Here we give the lattice parameter a, maximum zone-centre phonon frequency without LO shift and Fermi velocity of 17 crystals with the rock-salt structure. The values come from r2SCAN calculations in the unnamed code.

```
crystal  a (Å)  max. phonon at Γ, no LO shift (cm⁻¹)  mean Fermi velocity (×10⁵ m/s)
NbC       4.48                                512.48                           8.446
PaC       5.09                                362.75                           4.641
YSe       5.76                                206.71                           8.569
VB        4.27                                634.94                           4.267
YbSe      5.82                                148.23                           1.244
ScC       4.68                                432.43                           5.954
HgS       5.52                                125.74                           5.171
InSi      5.59                                206.21                          12.794
ThS       5.72                                274.69                           6.204
ZnSe      5.32                                 51.70                           4.169
VC        4.14                                533.70                           4.869
TaO       4.46                                202.83                           8.321
VO        4.16                                316.44                           4.271
SiPb      5.81                                175.15                          13.538
ThC       5.36                                114.93                           4.326
ZrO       4.58                                395.64                           7.686
VH        3.92                               1060.05                           2.874
```

The lattice parameter a ranges from 3.92 Å for VH to 5.82 Å for YbSe. The table shows a trend. When the lattice parameter a is larger, the maximum zone-centre phonon frequency without LO shift is mostly lower. Among the departures from this tendency is YSe. Its lattice parameter a of 5.76 Å exceeds the 5.32 Å of ZnSe, whereas its maximum zone-centre phonon frequency without LO shift (206.71 cm⁻¹) is higher than the 51.70 cm⁻¹ found for ZnSe. A further case does not fit either. For PaC the lattice parameter a is 5.09 Å, and for TaO it is 4.46 Å. The lattice parameter a of PaC is therefore larger. Its maximum zone-centre phonon frequency without LO shift, however, is higher: 362.75 cm⁻¹ for PaC and 202.83 cm⁻¹ for TaO. Of the crystals here, 4 contain vanadium. For them the mean lattice parameter a is 4.12 Å, against 5.25 Å for the others.